**Computed mean nearest-neighbour distance and surface energy of selected films that contain phosphorus**

Below are the mean nearest-neighbour distance and surface energy of 7 films that contain phosphorus. All values were calculated with PET-OMat-S in UPET.

| crystal | crystal structure | film | mean nearest-neighbour distance (Å) | surface energy (J/m²) |
|---|---|---|---|---|
| Hf2PN(11-20) | R-3m | 3.4 Å | 2.1765 | 1.3 |
| MnNiP(010) | Pnma | 3.4 Å | 2.2897 | 1.7 |
| Al5AsP4(11-20) | R3m | 3.9 Å | 2.3200 | 0.7 |
| Al3In2AsP4(100) | Imm2 | 4.0 Å | 2.3737 | 0.6 |
| AlIn2P3(11-20) | P3m1 | 4.1 Å | 2.4175 | 0.5 |
| GaIn2P3(010) | Imm2 | 6.1 Å | 2.4715 | 0.7 |
| In3SbP2(100) | I-4m2 | 8.6 Å | 2.6173 | 0.4 |

Crystals with a larger mean nearest-neighbour distance mostly have a lower surface energy. GaIn2P3(010) and Al3In2AsP4(100) break the pattern. The mean nearest-neighbour distance is 2.4715 Å for GaIn2P3(010) and 2.3737 Å for Al3In2AsP4(100), yet the surface energy of GaIn2P3(010), 0.7 J/m², is higher than the 0.6 J/m² of Al3In2AsP4(100). The mean nearest-neighbour distance ranges from 2.1765 Å for Hf2PN(11-20) to 2.6173 Å for In3SbP2(100).